This table brings together 8 crystals that contain bromine and reports their maximum zone-centre phonon frequency without LO shift, band gap and volume per atom, which we compute with r2SCAN+D4 in the unnamed code.

```
crystal	structure	max. phonon at Γ, no LO shift (cm⁻¹)	band gap (eV)	volume per atom (Å³)
Cs4Br3Cl	Im-3m	91.28	5.37	38.721
NaInBr4	P3m1	183.33	0.17	27.587
Rb4Br3Cl	Im-3m	104.72	5.04	33.610
AuBr	P4_2/ncm	243.00	1.88	27.904
AcBr3	P6_3/m	155.12	4.60	33.341
K4Br3Cl	Im-3m	131.90	5.01	29.922
Bi2SBr2O	P-4m2	358.61	1.54	23.608
CaBr2	Pnnm	213.99	5.15	32.447
```

On the whole, the volume per atom falls as the maximum zone-centre phonon frequency without LO shift rises: where the maximum zone-centre phonon frequency without LO shift is higher, the volume per atom is mostly smaller. One exception involves AuBr and NaInBr4. Although AuBr has the higher maximum zone-centre phonon frequency without LO shift, with 243.00 cm⁻¹ against 183.33 cm⁻¹, its volume per atom of 27.904 Å³ is larger than that of NaInBr4, 27.587 Å³. A mean maximum zone-centre phonon frequency without LO shift of 109.30 cm⁻¹ characterizes the 3 crystals that contain chlorine, while the remaining crystals average 230.81 cm⁻¹. At the top of the range in maximum zone-centre phonon frequency without LO shift stands Bi2SBr2O with 358.61 cm⁻¹. At the bottom stands Cs4Br3Cl with 91.28 cm⁻¹.